Listed below are maximum atomic spin moment and gap between filled and empty levels of 9 point defects in crystals that contain chlorine. Every value was calculated with PBEsol using CP2K.

| crystal | crystal structure | defect | max. spin moment of an atom (μB) | gap between filled and empty levels (eV) |
|---|---|---|---|---|
| Cs2AlAgCl6 | Fm-3m | Cs vacancy, cell of 39 atoms | 0.11 | 0.00 |
| BaCSNCl | P2_1/m | N-on-C antisite, cell of 30 atoms | 0.44 | 0.93 |
| Sc2BiClO4 | P4/mmm | Cl vacancy, cell of 31 atoms | 0.49 | 0.33 |
| ZrHfN2Cl2 | – | In-doped, sheet, cell of 24 atoms | 0.66 | 0.54 |
| BaSrIClF2 | Pm | 25% Te | 0.81 | 0.40 |
| KCl | rock salt | Te-doped, cell of 32 atoms | 0.84 | 0.00 |
| Cs2BrCl | P4/mmm | O-doped, cell of 32 atoms | 0.91 | 1.08 |
| LaB2ClO4 | P-1 | Co-doped, cell of 32 atoms | 2.80 | 0.50 |
| CrClO | – | 25% N, sheet | 2.93 | 0.00 |

Here, knowing the gap between filled and empty levels of a crystal says little about its maximum atomic spin moment.